Surface energy and work function of films with (001) faces

The table lists surface energy and work function for 11 films with (001) faces, calculated with PBEsol in VASP 6.6.1.

```
crystal        crystal structure    film  surface energy (J/m²)  work function (eV)
In(001)                    I-43d   7.3 Å                   0.51                4.07
VC(001)                rock salt   8.2 Å                   1.50                4.28
Ti2Si3Ge(001)               P2/c   6.4 Å                   2.03                4.01
PtGe4(001)                P4/nbm   9.7 Å                   0.63                4.62
BaPtSi(001)                P2_13   6.6 Å                   1.08                3.18
NiH(001)               rock salt  11.0 Å                   1.57                4.93
MnAs(001)                   Pnma   6.0 Å                   1.57                4.86
ZnSnSb2(001)               P-4m2  14.1 Å                   0.22                4.60
ZrPtSi(001)                 Pnma  15.1 Å                   2.60                3.95
Ti3Nb2N5(001)               Immm  15.2 Å                   2.79                3.52
Pd2Pt3(001)                 C2/m  13.1 Å                   2.03                4.92
```

Work function ranges from 3.18 eV for BaPtSi(001) to 4.93 eV for NiH(001). Surface energy and work function do not follow each other in any evident way here. Averaged over the 3 crystals that contain silicon, the work function is 3.71 eV. Averaged over the rest, it is 4.47 eV.